Crystals of space group Cc that contain sulfur and their computed lattice parameter c and volume per atom

We computed lattice parameter c and volume per atom with PET-OMat-S in UPET 0.3.1 for 16 crystals of space group Cc that contain sulfur, and the table gives the results. The mean atomic mass column is not a result of the calculations but follows from the formula.

| crystal | mean atomic mass (u) | c (Å) | volume per atom (Å³) |
|---|---|---|---|
| Au2PbS3 | 116.22 | 6.5689 | 35.23 |
| Au2SnS3 | 101.47 | 6.3693 | 33.05 |
| BaSeS | 82.79 | 9.2932 | 32.58 |
| CdAg2SnTe3S | 107.71 | 9.0231 | 32.21 |
| Cd3TeSeS | 95.98 | 7.6527 | 30.55 |
| HfAu2S3 | 111.44 | 6.8668 | 29.29 |
| In2S3 | 65.16 | 7.6632 | 27.93 |
| InCuTeS | 84.51 | 7.2516 | 26.05 |
| SiGeSnS6 | 45.75 | 6.0368 | 25.80 |
| GaAgSeS | 72.16 | 6.8062 | 23.85 |
| AgHgAsS3 | 79.93 | 7.8968 | 23.62 |
| BaLiB3S6 | 33.55 | 8.5644 | 23.40 |
| AlAgSeS | 61.47 | 6.7392 | 23.35 |
| Al2S3 | 30.03 | 7.0524 | 22.50 |
| GaCuSeS | 61.08 | 6.6770 | 20.77 |
| Cu2SnS3 | 57.00 | 6.7208 | 20.45 |

Looking at the volume per atom, Au2PbS3 sits at the top with 35.23 Å³, while Cu2SnS3 is at the bottom with 20.45 Å³. If you compare crystals two at a time, the one with the higher mean atomic mass mostly also has the larger volume per atom. Look at HfAu2S3 and BaSeS to see that the rule is not strict: HfAu2S3 has a higher mean atomic mass (111.44 u against 82.79 u), but a smaller volume per atom (29.29 Å³ against 32.58 Å³). Among the crystals that contain gold, 3 in number, the mean volume per atom is 32.52 Å³. For the other crystals it is 25.62 Å³.